### Values of bulk modulus and Debye temperature in a set of crystals with the half-Heusler structure that contain ruthenium

Below are PET-OMat-S values of bulk modulus and Debye temperature for 6 crystals with the half-Heusler structure that contain ruthenium, all calculated with UPET.

| crystal | bulk modulus (GPa) | elastic Debye temperature (K) |
|---|---|---|
| RuMoSi | 216.4 | 421.7 |
| CoRuSi | 165.8 | 284.4 |
| RuWSi | 237.0 | 343.3 |
| PdRuGe | 171.5 | 313.7 |
| VRuSb | 155.5 | 273.9 |
| AlCuRu | 149.1 | 166.6 |

AlCuRu sits at the bottom of the bulk modulus range with 149.1 GPa, and RuWSi at the top with 237.0 GPa. A higher bulk modulus mostly goes with a higher Debye temperature, though not in every case. Compared with RuMoSi, RuWSi has a higher bulk modulus (237.0 GPa versus 216.4 GPa) and yet a lower Debye temperature (343.3 K versus 421.7 K). The mean bulk modulus is 206.4 GPa among the 3 crystals that contain silicon and 158.7 GPa among the rest.